Defect formation energy and density of states near the Fermi level of point defects in crystals that contain bismuth

The defect formation energy and density of states near the Fermi level of 10 point defects in crystals that contain bismuth were calculated with PBE, using VASP 6.6.1, and are given in the table.

| crystal | crystal structure | defect | defect formation energy (eV) | DOS within 0.4 eV of the Fermi level (states/eV per atom) |
|---|---|---|---|---|
| ZnSnBi2 | R3m | Sn vacancy, cell of 27 atoms | 1.3 | 0.375 |
| BaHfBiSb | R3m | Ba-on-Hf antisite, cell of 28 atoms | -0.2 | 0.333 |
| Au2Bi | cubic Laves | Au-on-Bi antisite, cell of 24 atoms | 1.0 | 0.308 |
| Lu2AgIrBi2 | R3m | Lu-on-Ir antisite, cell of 24 atoms | 4.0 | 0.390 |
| AlGa2Bi3 | P3m1 | Bi-on-Ga antisite (site 2 of 2), cell of 24 atoms | 0.9 | 0.185 |
| CaAg4Bi2 | R-3m | Bi interstitial, cell of 29 atoms | 1.5 | 0.249 |
| Al4Bi2SbP | P3m1 | P vacancy, cell of 31 atoms | 2.8 | 0.188 |
| BaPd2BiSb | Pmm2 | Bi vacancy (4-fold site), cell of 29 atoms | 1.1 | 0.538 |
| InAu2BiSb2 | R3m | Sb vacancy (10-fold site), cell of 23 atoms | 0.3 | 0.447 |
| La4BiSb | I4mm | Bi vacancy, cell of 29 atoms | 3.7 | 1.330 |

Defect formation energy and density of states near the Fermi level are not clearly related here. Defect formation energy spans from -0.2 eV for the Ba-on-Hf antisite in BaHfBiSb to 4.0 eV for the Lu-on-Ir antisite in Lu2AgIrBi2.

All defects are neutral, with energies referred to atoms exchanged with the pure elements.